For 9 point defects in crystals that contain gallium, the maximum gap near the Fermi level and substitution energy were calculated with PBEsol using VASP, and the results are given below.

```
crystal     crystal structure                      defect  max. gap near the Fermi level (eV)  substitution energy (eV)
Sc5GaN6                  C2/m  Cd-doped, cell of 24 atoms                                 0.9                      6.50
GaAlP2                   P3m1  Sn-doped, cell of 36 atoms                                 1.2                      2.83
SrGaGeH                  P3m1  Na-doped, cell of 36 atoms                                 0.5                      2.13
AlGa2P3                  P3m1  Zn-doped, cell of 48 atoms                                 1.4                      1.38
AlGa5As6                 P3m1  Si-doped, cell of 48 atoms                                 0.3                      1.11
GaP               zinc blende   S-doped, cell of 32 atoms                                 1.3                      0.65
Ga6As5P                  P3m1  Zn-doped, cell of 36 atoms                                 0.6                      0.65
Al2GaIn3N6               P3m1  Zn-doped, cell of 36 atoms                                 0.5                      0.55
YSc2Ga2N5                R-3m  Al-doped, cell of 30 atoms                                 0.8                     −2.05
```

In this table, maximum gap near the Fermi level and substitution energy show no clear relation.

Defect energies are for neutral defects, with atoms exchanged with the pure elements.